# Crystals of space group P1: band gap and density

7 crystals of space group P1 with their band gap and density, calculated with PBE in CP2K.

```
crystal	band gap (eV)	density (g/cm³)
ZrTiSi2O8	4.074	2.06
HfSi2GeO8	3.790	5.87
Ba3GeSnB6O16	3.234	4.42
Al3Ga2InAs6	0.716	4.39
PtPb3P2	0.000	9.20
TaNb3P4	0.000	7.54
TaNbP2	0.000	8.72
```

Of all entries, PtPb3P2 has the highest density and ZrTiSi2O8 the lowest density, with 9.20 g/cm³ and 2.06 g/cm³. On the whole, the larger the band gap, the lower the density. For HfSi2GeO8 the band gap is larger than for Al3Ga2InAs6 (3.790 eV, 0.716 eV), but the density is higher (5.87 g/cm³, 4.39 g/cm³). Mean density: 8.49 g/cm³ for the 3 crystals that contain phosphorus, 4.18 g/cm³ for the rest.

PBE usually gives volumes slightly larger than measured, and so densities slightly too low.